Volume per atom and band gap in a set of crystals that contain rubidium

The table below gives the volume per atom and band gap of 9 crystals that contain rubidium, calculated with PBE in GPAW. Calculated band gaps from PBE generally fall short of measured ones.

| crystal | volume per atom (Å³) | band gap (eV) |
|---|---|---|
| RbBr (CsCl type) | 37.0 | 3.918 |
| RbAlO2 (Fd-3m) | 16.9 | 3.374 |
| Rb2HCl (P4/mbm) | 29.7 | 3.306 |
| Rb3ScI6 (Fm-3m) | 51.5 | 2.404 |
| RbTlBi2O4 (C2) | 23.6 | 2.104 |
| RbZr2BiO6 (P4/mmm) | 14.4 | 2.036 |
| RbScH4 (I-4m2) | 16.5 | 0.979 |
| RbTlSn2I6 (P4/mmm) | 48.9 | 0.422 |
| RbNaSn2I6 (P4/mmm) | 49.0 | 0.422 |

The largest volume per atom in the table belongs to Rb3ScI6 (51.5 Å³). The smallest volume per atom belongs to RbZr2BiO6 (14.4 Å³). Within this set, knowing the volume per atom of a crystal says little about its band gap. Splitting the table, the 3 entries that contain iodine average 49.8 Å³ in volume per atom, compared with 23.0 Å³ for the others.